### Crystals with the half-Heusler structure: calculated linear thermal expansion coefficient at 300 K and bulk modulus

All values of linear thermal expansion coefficient at 300 K and bulk modulus in the table refer to 14 crystals with the half-Heusler structure and were computed with UPET 0.3.1 at the PET-OMAD-S level.

\begin{tabular}{lrr}
\hline
crystal & linear thermal expansion at 300 K (×10⁻⁶/K) & bulk modulus (GPa) \\
\hline
RuMoSi & 7 & 224.57 \\
ZrCoAs & 7 & 149.56 \\
RuWSi & 7 & 235.45 \\
HfPtGe & 7 & 157.04 \\
NbFeBi & 9 & 156.66 \\
PdPtSi & 9 & 196.43 \\
TiNiSn & 9 & 125.13 \\
ScAuGe & 10 & 109.01 \\
YPdBi & 12 & 82.48 \\
NiSiGe & 13 & 129.84 \\
MgNiBi & 14 & 71.82 \\
LiMgAs & 15 & 51.38 \\
LiTlGe & 23 & 41.83 \\
KNaSe & 35 & 20.21 \\
\hline
\end{tabular}

Among the crystals in the table, RuWSi has the highest bulk modulus (235.45 GPa), whereas KNaSe has the lowest (20.21 GPa). The bulk modulus tends to decrease as the linear thermal expansion coefficient at 300 K increases, so that crystals whose linear thermal expansion coefficient at 300 K is larger mostly show a lower bulk modulus. This trend does not hold for every pair, however. Of PdPtSi and ZrCoAs, PdPtSi has the larger linear thermal expansion coefficient at 300 K (9 ×10⁻⁶/K against 7 ×10⁻⁶/K), yet its bulk modulus (196.43 GPa) is higher than that of ZrCoAs (149.56 GPa). A mean bulk modulus of 196.57 GPa is found for the 4 crystals that contain silicon, against 96.51 GPa for the remaining crystals.